Computed Poisson's ratio and minimum direct gap for a set of crystals that contain scandium

This table contains 8 crystals that contain scandium. Their Poisson's ratio and minimum direct gap were not taken from experiment but calculated with LDA in the unnamed code.

| crystal | structure | Poisson's ratio | minimum direct gap (eV) |
|---|---|---|---|
| ScPO4 | I-4 | 0.421 | 5.15 |
| Sc2AlInO6 | R3 | 0.299 | 3.73 |
| YSc2In2N5 | Imm2 | 0.250 | 0.91 |
| ScInCdO4 | R3m | 0.390 | 1.33 |
| ScAlGa2O6 | Cm | 0.312 | 3.49 |
| Sc2SeO2 | I-4m2 | 0.397 | 0.80 |
| ScNbSiGeO8 | I-4m2 | 0.312 | 3.52 |
| Sc3GaInN5 | R3m | 0.275 | 1.63 |

Among the listed crystals, the Poisson's ratio of ScPO4 is highest and that of YSc2In2N5 is lowest, with 0.421 and 0.250 respectively. The Poisson's ratio and the minimum direct gap appear to be unrelated for the crystals listed here. When the table is divided into the 4 crystals that contain indium and the rest, mean values of the Poisson's ratio of 0.303 and 0.360 are found.